The following table presents calculated values of the volume per atom and lattice parameter c for 9 crystals of space group I4/mcm. The calculations were performed in VASP with optB86b-vdW.

| crystal | volume per atom (Å³) | c (Å) |
|---|---|---|
| Mn2P | 10.7 | 4.845 |
| Al2Cu | 14.7 | 4.865 |
| Al2Pt | 16.3 | 5.308 |
| CuSn2 | 21.0 | 5.582 |
| PdPb2 | 23.5 | 5.847 |
| InS | 24.9 | 6.624 |
| TlS | 26.0 | 6.892 |
| GaHgTe2 | 28.1 | 6.855 |
| GaInTe2 | 29.7 | 6.789 |

In most cases, a larger lattice parameter c is accompanied by a larger volume per atom. TlS departs from this tendency: its lattice parameter c is larger than that of GaInTe2 (6.892 Å against 6.789 Å), yet its volume per atom is smaller (26.0 Å³ against 29.7 Å³). The largest volume per atom in the table belongs to GaInTe2, at 29.7 Å³, while the smallest is that of Mn2P, at 10.7 Å³.